Crystals that contain platinum: Poisson's ratio, formation energy, elastic constant C11 and maximum zone-centre phonon frequency without LO shift

This entry lists 20 crystals that contain platinum together with their Poisson's ratio, formation energy, elastic constant C11 and maximum zone-centre phonon frequency without LO shift, which I obtained from SevenNet-l3i5 calculations in SevenNet.

| crystal | structure | Poisson's ratio | formation energy (eV/atom) | C11 (GPa) | max. phonon at Γ, no LO shift (cm⁻¹) |
|---|---|---|---|---|---|
| ThPtSn | half-Heusler | 0.3848 | -1.0688 | 141.32 | 138 |
| HfPtSi | half-Heusler | 0.3922 | -1.0100 | 186.99 | 232 |
| ZrPtGe | half-Heusler | 0.3896 | -1.0091 | 176.35 | 189 |
| Al3NiPtIr | P4mm | 0.4319 | -0.8706 | 202.54 | 385 |
| Al3CoNiPt | P4mm | 0.4014 | -0.7574 | 211.89 | 369 |
| PdPtSi | half-Heusler | 0.4160 | -0.7247 | 265.50 | 277 |
| CdPtCl6 | R-3 | 0.3282 | -0.6479 | 44.30 | 323 |
| TiAlCuPt | P4mm | 0.4171 | -0.5977 | 133.07 | 277 |
| Hf2CuPt | P4/mmm | 0.4028 | -0.5937 | 179.31 | 154 |
| Ti4Co5Pt | P4/mmm | 0.3976 | -0.3940 | 181.41 | 242 |
| Ta3Nb3AlPt | R3 | 0.3872 | -0.2621 | 251.38 | 291 |
| MnCoNi3Pt3 | P-4m2 | 0.3234 | -0.1852 | 290.85 | 254 |
| CoPt2W2Si4 | P3m1 | 0.4341 | -0.1392 | 199.34 | 439 |
| Fe7Pd6Pt | P4/mmm | 0.3583 | -0.1260 | 218.24 | 326 |
| Co3Pt | Cu3Au type | 0.2910 | -0.0803 | 288.54 | 220 |
| Co2Ni5Pt | P4/mmm | 0.3266 | -0.0190 | 386.01 | 290 |
| Ni5Pd2Pt | P4/mmm | 0.3501 | 0.0009 | 284.47 | 224 |
| PtSi5SnC5 | P3m1 | 0.3192 | 0.0090 | 283.26 | 825 |
| FeNi2Pt | R-3m | 0.3238 | 0.0272 | 302.31 | 339 |
| CoNiCu3Pt | P4mm | 0.3648 | 0.0294 | 254.20 | 296 |

In this set the elastic constant C11 is lowest for CdPtCl6 (44.30 GPa) and highest for Co2Ni5Pt (386.01 GPa). There is a tendency for the elastic constant C11 to be higher in crystals whose formation energy is higher, but it does not hold for every pair. CoPt2W2Si4 does not fit this: its formation energy is higher than that of PdPtSi (-0.1392 eV/atom against -0.7247 eV/atom), yet its elastic constant C11 is lower (199.34 GPa against 265.50 GPa). The 7 crystals that contain nickel have a mean elastic constant C11 of 276.04 GPa, the others one of 196.08 GPa.